We calculated the maximum gap near the Fermi level and distance to the site's neighbours of 9 point defects in crystals that contain sulfur with r2SCAN, using the unnamed plane-wave code. The results are collected in the table.

| crystal | crystal structure | defect | max. gap near the Fermi level (eV) | mean distance to neighbours (Å) |
|---|---|---|---|---|
| Bi2S3 | – | Br-doped, sheet, cell of 30 atoms | 1.736 | 3.09 |
| Cd3SeS2 | I-4m2 | Br-doped, cell of 30 atoms | 1.317 | 2.88 |
| AlAgS2 | P3m1 | 12.5% Te | 1.502 | 2.64 |
| ZrP2S6 | P4_2/m | Pb-doped, cell of 36 atoms | 0.810 | 2.61 |
| ZnGa2S4 | P-42m | Cd-doped, cell of 28 atoms | 2.449 | 2.51 |
| Zn3Cd2Se4S | R3m | Mg-doped, cell of 40 atoms | 1.388 | 2.48 |
| CdS | zinc blende | Sc-doped, cell of 32 atoms | 1.709 | 2.47 |
| CdAg2SiS4 | Pmn2_1 | Zn-doped, cell of 32 atoms | 1.593 | 2.37 |
| MgHgS2 | Cm | Zn-doped, cell of 32 atoms | 1.420 | 2.35 |

Knowing the distance to the site's neighbours of a crystal in this table tells little about its maximum gap near the Fermi level. No crystal in the table exceeds the maximum gap near the Fermi level of Cd-doped ZnGa2S4, which is 2.449 eV, and none falls below that of Pb-doped ZrP2S6, which is 0.810 eV.